Crystals of space group Pmma that contain tungsten, computed density, lattice parameter b and mean nearest-neighbour distance

Calculated density, lattice parameter b and mean nearest-neighbour distance for 6 crystals of space group Pmma that contain tungsten follow. Method: PBE, program: Quantum ESPRESSO 7.5. The mass column is derived from the formula alone.

```
crystal  density (g/cm³)  b (Å)  mean atomic mass (u)  mean nearest-neighbour distance (Å)
PtW                20.26   2.76                   189                               2.7601
TiRu2W             12.18   3.00                   108                               2.6083
ZrWN2              11.24   2.97                    76                               2.2225
WMoN2              12.60   2.86                    77                               2.1776
VWN2               11.50   2.81                    66                               2.1235
VWO5                6.29   3.74                    45                               1.8532
```

Lattice parameter b is largest for VWO5, at 3.74 Å, and smallest for PtW, at 2.76 Å. Crystals with a larger lattice parameter b mostly have a lower density. The tendency does not hold for TiRu2W and ZrWN2. Despite a larger lattice parameter b (3.00 Å against 2.97 Å), TiRu2W has a higher density, 12.18 g/cm³ against 11.24 g/cm³.